The maximum lasting d-shell moment, band gap and maximum instantaneous d-shell moment shown here for 8 crystals of three elements come from PBEsol+DMFT calculations run in w2dynamics. All calculations start from structures relaxed with HSE06. DMFT describes the paramagnet at 600 K. No calculation is involved in the mean atomic mass, which is taken from the formula.

\begin{tabular}{lrrrr}
\hline
crystal & max. lasting moment of a d shell (μB) & mean atomic mass (u) & band gap (eV) & max. instantaneous moment of a d shell (μB) \\
\hline
Au2MoO4 (spinel) & 0.040 & 79.1 & 0.96 & 1.57 \\
MgTiO3 (R-3) & 0.000 & 24.0 & 4.86 & 1.17 \\
TiPtGe (half-Heusler) & 0.028 & 105.2 & 0.89 & 1.57 \\
NbCoGe (half-Heusler) & 0.045 & 74.8 & 1.03 & 1.72 \\
NbCoSi (half-Heusler) & 0.061 & 60.0 & 0.82 & 1.71 \\
CoAs2O6 (P-31m) & 2.896 & 33.9 & 3.19 & 2.92 \\
NbInO4 (P2/c) & 0.022 & 45.3 & 4.65 & 1.35 \\
TiZnO3 (R3c) & 0.032 & 32.2 & 3.98 & 1.17 \\
\hline
\end{tabular}

With 4.86 eV, MgTiO3 has the largest band gap listed, while NbCoSi has the smallest at 0.82 eV. Where the band gap is larger, the mean atomic mass tends to be lower. One exception is Au2MoO4: its band gap is larger than that of NbCoSi (0.96 eV against 0.82 eV), yet its mean atomic mass is higher (79.1 u against 60.0 u). Averaged over the 5 crystals that contain oxygen, the band gap is 3.53 eV. For the rest it is 0.91 eV.